## Calculated minimum direct gap and effective hole mass for crystals that contain nitrogen

Here are 8 crystals that contain nitrogen with their minimum direct gap and effective hole mass, calculated with r2SCAN using GPAW. Unlike the other columns, the mean atomic mass is simply worked out from the formula.

| crystal | structure | minimum direct gap (eV) | hole mass (mₑ) | mean atomic mass (u) |
|---|---|---|---|---|
| CaMgHN | I-4m2 | 2.30 | 1.05 | 19.8 |
| AlIn3N4 | C2/m | 1.68 | 0.84 | 53.4 |
| Al2BN3 | P3m1 | 5.06 | 0.79 | 17.8 |
| ZnSiN2 | R3m | 1.19 | 0.69 | 30.4 |
| Ba2CdN2 | I4/mmm | 0.65 | 0.69 | 83.0 |
| GaBN2 | P3m1 | 3.64 | 0.67 | 27.1 |
| YSc2InN4 | P2/m | 1.22 | 0.45 | 43.7 |
| YSc2N3 | C2/c | 1.10 | 0.37 | 36.8 |

Looking at minimum direct gap, Al2BN3 comes out highest at 5.06 eV and Ba2CdN2 lowest at 0.65 eV. On the whole, the mean atomic mass falls as the minimum direct gap rises in this table. AlIn3N4 and ZnSiN2 go the other way. The minimum direct gap is 1.68 eV for AlIn3N4 and 1.19 eV for ZnSiN2, so larger for AlIn3N4, but the mean atomic mass of AlIn3N4 is higher, 53.4 u against 30.4 u.